Calculations with PBEsol in GPAW 26.7.0 supplied the volume per atom and Fermi velocity for the 7 crystals that contain arsenic listed here.

```
crystal                volume per atom (Å³)  mean Fermi velocity (×10⁵ m/s)
NbAs (WC type)                        17.13                            3.35
MnPbAsP (P3m1)                        20.21                            3.76
OsPbAsP (P3m1)                        23.59                            4.67
AgAsSe2 (R-3m)                        20.57                            5.28
ZnAuAs (half-Heusler)                 19.10                            7.68
AlBBiAs (P3m1)                        20.13                            8.85
InAuAs2 (P4/mmm)                      20.28                            8.94
```

The volume per atom does not appear to follow the Fermi velocity in any recognisable way here.